Crystals that contain rubidium: Young's modulus and bulk modulus

Table of Young's modulus and bulk modulus for 8 crystals that contain rubidium. The calculations were done in GPAW 26.7.0 with PBE. For the mean atomic mass, the formula is all we need, so it isn't a result of the calculations.

| crystal | structure | mean atomic mass (u) | Young's modulus (GPa) | bulk modulus (GPa) |
|---|---|---|---|---|
| RbF | CsCl type | 52 | 28.8 | 28.7 |
| RbHgF3 | cubic perovskite | 69 | 41.3 | 50.3 |
| CsRbAu2 | Heusler | 153 | 15.4 | 11.0 |
| RbKTe | half-Heusler | 84 | 15.1 | 12.2 |
| RbCdF3 | cubic perovskite | 51 | 58.4 | 53.9 |
| RbF | zinc blende | 52 | 8.2 | 17.6 |
| RbAsF6 | R-3 | 34 | 14.1 | 9.5 |
| Cs3RbF4 | Cmmm | 70 | 26.5 | 21.5 |

The Young's modulus of RbCdF3 is highest in the table at 58.4 GPa, while that of RbF (zinc blende) is lowest at 8.2 GPa. Bulk modulus and Young's modulus tend to go up together here: where the bulk modulus is higher, the Young's modulus is mostly higher as well. RbF (zinc blende) and CsRbAu2 don't fit this. The bulk modulus of RbF (zinc blende) is higher (17.6 GPa vs. 11.0 GPa), but its Young's modulus of 8.2 GPa is lower than the 15.4 GPa of CsRbAu2.